**Calculated volume per atom, lattice parameter c, density and formation energy for crystals of space group P-4m2 that contain carbon**

Here we report the volume per atom, lattice parameter c, density and formation energy for 6 crystals of space group P-4m2 that contain carbon, all calculated with AM05 using VASP 6.6.1.

```
crystal    volume per atom (Å³)  c (Å)  density (g/cm³)  formation energy (eV/atom)
MoSiC2                   11.575   4.77              5.3                        0.44
HfSiC2                   12.899   4.78              7.4                        0.04
HfMoC2                   13.814   4.82              9.0                        0.10
HfSnC2                   15.930   5.01              8.4                        0.35
Ge3C                     17.110   5.25              5.6                        0.55
CaHfNi2C2                14.012   6.63              7.1                       -0.28
```

The data show a tendency for the lattice parameter c to follow the volume per atom, so crystals with a larger volume per atom mostly show a larger lattice parameter c. HfSnC2 and CaHfNi2C2 run against this tendency: HfSnC2 has the larger volume per atom (15.930 Å³ against 14.012 Å³), yet its lattice parameter c is smaller (5.01 Å against 6.63 Å). The table's largest lattice parameter c belongs to CaHfNi2C2 (6.63 Å), its smallest to MoSiC2 (4.77 Å).